# Results for crystals that contain hafnium: band gap and effective hole mass

For 14 crystals that contain hafnium, we calculated band gap and effective hole mass with mBJ as implemented in VASP, and the results are collected below. Before these calculations, the crystal structures were relaxed with a different method, r2SCAN.

```
crystal                    band gap (eV)  hole mass (mₑ)
HfSnO3 (cubic perovskite)           2.58             0.5
HfZnN2 (I4_1/amd)                   1.98             0.6
ZrHf2SnS8 (I-42m)                   1.57             0.8
LaHfNO2 (Pmma)                      1.76             0.8
Hf2Sn2SeS7 (Cm)                     1.00             0.9
ZrHfSn2S8 (C2/m)                    1.18             0.9
HfPbO3 (I4/m)                       3.50             1.3
BaHfGa2O6 (P4/mmm)                  3.03             1.4
NaLaHf2O6 (I-42m)                   4.18             1.6
Sr3ZrHfTiO9 (Amm2)                  3.59             1.6
ZrHfGe2O8 (P2)                      4.73             2.0
ZrHfO4 (Pc)                         5.00             2.1
Hf2GeSnO8 (Cmmm)                    3.71             2.1
HfSiGe2Sn4O16 (Fmmm)                3.01             2.5
```

The effective hole mass runs from 0.5 mₑ for HfSnO3 up to 2.5 mₑ for HfSiGe2Sn4O16. On the whole, the effective hole mass follows the band gap: a crystal with a larger band gap usually has a larger effective hole mass. The tendency does not hold for HfSnO3 and Hf2Sn2SeS7. The band gap is 2.58 eV for HfSnO3 and 1.00 eV for Hf2Sn2SeS7, while the effective hole mass is 0.5 mₑ and 0.9 mₑ respectively, so the effective hole mass of HfSnO3 is smaller. Taking the 3 crystals that contain germanium on their own gives a mean effective hole mass of 2.2 mₑ, against 1.1 mₑ for the others.